### Computed maximum gap near the Fermi level and maximum atomic spin moment of point defects in crystals that contain silicon

Each row is one of 15 point defects in crystals that contain silicon. The columns hold maximum gap near the Fermi level and maximum atomic spin moment. The values come from LDA calculations run in GPAW. The input structures had been relaxed with PBE.

| crystal | crystal structure | defect | max. gap near the Fermi level (eV) | max. spin moment of an atom (μB) |
|---|---|---|---|---|
| Hf2SiGeO8 | I-4 | Nb-doped, cell of 24 atoms | 2.788 | 0.711 |
| Al2SiO5 | P-1 | Si vacancy (site 2 of 2), cell of 31 atoms | 4.524 | 0.547 |
| Si3GeO8 | C2 | 6.25% N | 3.584 | 0.300 |
| Ge2SiN4 | I-42d | Si vacancy, cell of 27 atoms | 1.680 | 0.254 |
| Si5GeN8 | I-4 | Si vacancy (site 1 of 2), cell of 27 atoms | 2.961 | 0.253 |
| Si2GeO6 | C2 | 4.17% H | 2.149 | 0.206 |
| ZrSi5N8 | I-4 | N interstitial, cell of 29 atoms | 1.641 | 0.147 |
| SiO2 | P3_121 | 16.7% B | 5.201 | 0.140 |
| Ca2SiCO6 | R32 | 25% Na | 3.606 | 0.127 |
| SiGeO4 | I-4 | Ga-doped, cell of 30 atoms | 4.096 | 0.124 |
| Mg2SiGeN4 | Pc | Bi-doped, cell of 32 atoms | 1.354 | 0.113 |
| LuScSi2O7 | C2 | F interstitial, cell of 34 atoms | 4.519 | 0.080 |
| Si3Ge3N8 | R3 | Ga-doped, cell of 28 atoms | 2.427 | 0.051 |
| Si3N4 | I-43d | In-doped, cell of 28 atoms | 3.598 | 0.041 |
| Si | diamond | Si interstitial, cell of 55 atoms | 0.463 | 0.000 |

Sorting by maximum gap near the Fermi level gives no clear order in maximum atomic spin moment. The maximum atomic spin moment ranges from 0.000 μB for the Si interstitial in Si to 0.711 μB for Nb-doped Hf2SiGeO8.